**Properties of sheets that contain oxygen: band gap and net spin moment per atom**

In the following table, 8 sheets that contain oxygen are compared by their band gap and net spin moment per atom, as calculated with r2SCAN in VASP.

```
crystal,band gap (eV),net moment per atom (μB)
OsReO6,0.0,0.154
NiO,0.0,0.705
MnBrO,0.0,1.333
CuMoTeO6,0.7,0.111
FeClO,0.7,1.667
MgMnH4O4,1.0,0.500
CrClO,1.5,1.000
NiH2O2,1.9,0.400
```

Knowing the net spin moment per atom of a crystal in this table gives little indication of its band gap.